Here we gather the calculated Debye temperature and Young's modulus of 14 crystals of space group P-43m. Every value was obtained with PBE using Quantum ESPRESSO 7.5.

| crystal | elastic Debye temperature (K) | Young's modulus (GPa) |
|---|---|---|
| Hg4TeSe3 | 138.48 | 35.22 |
| MgZn3Se4 | 259.10 | 61.03 |
| ZnCd3O4 | 253.34 | 61.13 |
| GaIn3P4 | 315.05 | 87.83 |
| Zn3CdO4 | 332.89 | 88.10 |
| In3BP4 | 349.89 | 100.74 |
| Ga3InP4 | 380.92 | 109.49 |
| Sc3GaN4 | 485.63 | 127.46 |
| Hf3TiO8 | 367.43 | 146.77 |
| AlIn3N4 | 442.55 | 166.99 |
| V4Co4Si3Sn | 523.13 | 235.11 |
| Al3InN4 | 678.26 | 243.59 |
| InB3N4 | 857.90 | 357.36 |
| SiC7 | 1714.56 | 757.51 |

A general trend links the two properties, in that a higher Young's modulus usually comes with a higher Debye temperature. A counterexample is provided by ZnCd3O4, whose Young's modulus of 61.13 GPa is higher than the 61.03 GPa of MgZn3Se4, while its Debye temperature (253.34 K) is nevertheless lower than the 259.10 K of MgZn3Se4. Of all the crystals in the table, SiC7 has the highest Debye temperature, at 1714.56 K, whereas Hg4TeSe3 has the lowest Debye temperature, at 138.48 K.